Using CP2K 2026.2 with LDA, we computed the minimum direct gap and effective electron mass of 9 crystals that contain indium. The table gives the values. All calculations started from structures that had been relaxed with HSE06. Unlike the other columns, the mean atomic mass followed directly from the formula.

```
crystal      structure  minimum direct gap (eV)  electron mass (mₑ)  mean atomic mass (u)
Na2InH4ClO4     P4/nmm                    3.252               0.448                 22.02
La2ScInO6         C2/m                    4.199               0.895                 53.36
Na2InH4O4F      P4/nmm                    3.059               0.522                 20.65
La2ScInO6          R-3                    4.494               0.857                 53.36
Na2InH4BrO4     P4/nmm                    3.235               0.409                 25.73
Ga4InP5            R3m                    0.850               0.079                 54.86
La2ScInO6       P2_1/c                    3.534               0.558                 53.36
Ga2In3P5         I-4m2                    0.613               0.051                 63.88
Na2InH4IO4      P4/nmm                    3.006               0.371                 29.64
```

In most cases, the crystals with the larger effective electron mass also showed the larger minimum direct gap. An exception to this was found in La2ScInO6 (C2/m) compared with La2ScInO6 (R-3): 0.895 mₑ against 0.857 mₑ for the effective electron mass, which is larger for La2ScInO6 (C2/m), but 4.199 eV against 4.494 eV for the minimum direct gap, which is smaller for La2ScInO6 (C2/m). Taking only the 3 crystals that contain lanthanum gave a mean effective electron mass of 0.770 mₑ. The other crystals averaged 0.313 mₑ.